# Calculated elastic constant C12, elastic constant C44 and minimum optical phonon frequency, crystals of space group Fm-3m

This entry records the elastic constant C12, elastic constant C44 and minimum optical phonon frequency of 10 crystals of space group Fm-3m. The values came from r2SCAN calculations run in VASP 6.6.1.

| crystal | C12 (GPa) | C44 (GPa) | min. optical phonon at Γ (cm⁻¹) |
|---|---|---|---|
| Li3Ge | 28 | 45.8 | 218.8 |
| Li3Pb | 22 | 33.4 | 194.4 |
| AlMo3 | 206 | 111.6 | 178.3 |
| Li3Sb | 26 | 50.5 | 167.0 |
| Li3Bi | 24 | 43.3 | 155.3 |
| Ba2TiNbO6 | 108 | 107.6 | 127.3 |
| Ba2HfTiO6 | 104 | 113.4 | 124.4 |
| Cs2PdF6 | 14 | 8.3 | 64.9 |
| Ca6SiBiN2 | 30 | 47.3 | 61.1 |
| Ba2YNbO6 | 75 | 71.9 | -79.6 |

The minimum optical phonon frequency ranged from -79.6 cm⁻¹ for Ba2YNbO6 up to 218.8 cm⁻¹ for Li3Ge. No clear relation between the minimum optical phonon frequency and the elastic constant C44 was seen in this table. Averaged over the 4 crystals that contain lithium, the minimum optical phonon frequency was 183.9 cm⁻¹, against 79.4 cm⁻¹ for the rest. In the phonon table, a minus sign marked an imaginary frequency. A structure with such a frequency was not stable in this form. Calculations like these do not tell whether a crystal can be made. Some of the crystals listed exist only on paper.